### Table of distance to the site's neighbours and change in volume per atom: point defects in crystals that contain hafnium

Here we compare 7 point defects in crystals that contain hafnium by their distance to the site's neighbours and change in volume per atom. The values are not measured but calculated, with PBE+D3(BJ) in VASP.

| crystal | crystal structure | defect | mean distance to neighbours (Å) | change in volume (%) |
|---|---|---|---|---|
| Hf2TeSe2S | P3m1 | I-doped, cell of 24 atoms | 2.943 | 3.26 |
| HfSnTeSe3 | P3m1 | 16.7% Cl | 2.875 | 1.45 |
| ZrHfTi2S8 | P2/m | 12.5% As | 2.671 | -1.33 |
| HfTiSe2S2 | P-3m1 | Ta-doped, cell of 24 atoms | 2.592 | -2.05 |
| Zr2HfS6 | C2/m | 16.7% Sb | 2.592 | 0.92 |
| HfSe2 | CdI2 type | 12.5% P, −1% biaxial strain in the (0001) plane | 2.548 | -2.47 |
| HfNbS4 | P-3m1 | Ta-doped, cell of 24 atoms | 2.482 | 0.13 |

No crystal in the table exceeds I-doped Hf2TeSe2S in change in volume per atom, which reaches 3.26 % there, and none falls below HfSe2 with 12.5% P, at -2.47 %. There is a tendency for distance to the site's neighbours and change in volume per atom to go together: a larger distance to the site's neighbours generally comes with a larger change in volume per atom. The tendency has exceptions. One is Ta-doped HfTiSe2S2, which has a larger distance to the site's neighbours than Ta-doped HfNbS4 (2.592 Å against 2.482 Å) but a change in volume per atom of -2.05 %, smaller than the 0.13 % of Ta-doped HfNbS4.